Using UPET at the PET-OMat-S level, we obtain the distance to the site's neighbours and substitution energy for 8 point defects in crystals that contain zinc. The table below summarizes them.

```json
[
  {"crystal": "ZnGeAs2", "crystal structure": "I-42d", "defect": "Fe-doped, cell of 32 atoms", "mean distance to neighbours (Å)": 2.3487, "substitution energy (eV)": 1.306},
  {"crystal": "ZnS", "crystal structure": "P6_3mc", "defect": "Cd-doped, cell of 32 atoms", "mean distance to neighbours (Å)": 2.5108, "substitution energy (eV)": 0.527},
  {"crystal": "ZnAl4Cu", "crystal structure": "I422", "defect": "Li-doped, cell of 24 atoms", "mean distance to neighbours (Å)": 2.6336, "substitution energy (eV)": 0.357},
  {"crystal": "Mg2ZnAg", "crystal structure": "Heusler", "defect": "Cu-doped, cell of 32 atoms", "mean distance to neighbours (Å)": 2.8000, "substitution energy (eV)": 0.320},
  {"crystal": "NaZnSb", "crystal structure": "P4/nmm", "defect": "Ga-doped, cell of 24 atoms", "mean distance to neighbours (Å)": 2.8154, "substitution energy (eV)": 0.164},
  {"crystal": "Zn3Hg2Se5", "crystal structure": "R3m", "defect": "Cd-doped, cell of 30 atoms", "mean distance to neighbours (Å)": 2.6841, "substitution energy (eV)": 0.099},
  {"crystal": "Mg4ZnCdO6", "crystal structure": "P-3m1", "defect": "Li-doped, cell of 48 atoms", "mean distance to neighbours (Å)": 2.1930, "substitution energy (eV)": -0.674},
  {"crystal": "InGaZnO4", "crystal structure": "R3m", "defect": "Sr-doped, cell of 28 atoms", "mean distance to neighbours (Å)": 2.4428, "substitution energy (eV)": -0.700}
]
```

The substitution energy does not follow the distance to the site's neighbours in any evident way here. The defect energies refer to neutral defects, with atoms exchanged against the pure elements.